### Table of volume per atom, maximum zone-centre phonon frequency without LO shift and density for crystals that contain magnesium

MACE 0.3.16 calculations with MACE-MPA-0 gave the volume per atom, maximum zone-centre phonon frequency without LO shift and density of the 11 crystals that contain magnesium in the table. The mean atomic mass is taken from the formula, not computed.

\begin{tabular}{lrrrr}
\hline
crystal & volume per atom (Å³) & max. phonon at Γ, no LO shift (cm⁻¹) & density (g/cm³) & mean atomic mass (u) \\
\hline
Mg4Ta2S9 (P-3c1) & 20.4 & 402.11 & 4.07 & 50 \\
La3MgO (Pm-3m) & 26.5 & 214.87 & 5.73 & 91 \\
MgSn5O6 (Cm) & 18.7 & 510.49 & 5.27 & 59 \\
Mg3Cu8Pd (P-4m2) & 14.1 & 297.82 & 6.73 & 57 \\
MgScPtSi (P6\_3mc) & 17.5 & 331.86 & 6.95 & 73 \\
Mg3Te2Se (P-6m2) & 25.0 & 287.78 & 4.51 & 68 \\
MgAu2GeS4 (I-42m) & 22.6 & 298.76 & 5.70 & 77 \\
Mg2ZrGeO6 (R3) & 11.0 & 652.84 & 4.66 & 31 \\
MgZn2CdTe4 (Cm) & 32.8 & 239.20 & 4.93 & 97 \\
MgCoO2 (Ama2) & 12.7 & 548.04 & 3.76 & 29 \\
MgAuP (Pnma) & 17.8 & 287.32 & 7.84 & 84 \\
\hline
\end{tabular}

No crystal in the table exceeds Mg2ZrGeO6 in maximum zone-centre phonon frequency without LO shift (652.84 cm⁻¹), and none falls below La3MgO (214.87 cm⁻¹). On the whole, the mean atomic mass is lower for crystals whose maximum zone-centre phonon frequency without LO shift is higher. The tendency fails for MgScPtSi compared with Mg3Cu8Pd. Its maximum zone-centre phonon frequency without LO shift is higher (331.86 cm⁻¹ against 297.82 cm⁻¹), but its mean atomic mass is higher (73 u against 57 u). MgAu2GeS4 is another exception: its maximum zone-centre phonon frequency without LO shift is higher than that of Mg3Te2Se (298.76 cm⁻¹ against 287.78 cm⁻¹), yet its mean atomic mass, 77 u, is higher than the 68 u of Mg3Te2Se. Mean maximum zone-centre phonon frequency without LO shift: 481.56 cm⁻¹ for the 4 crystals that contain oxygen, 306.41 cm⁻¹ for the remaining ones.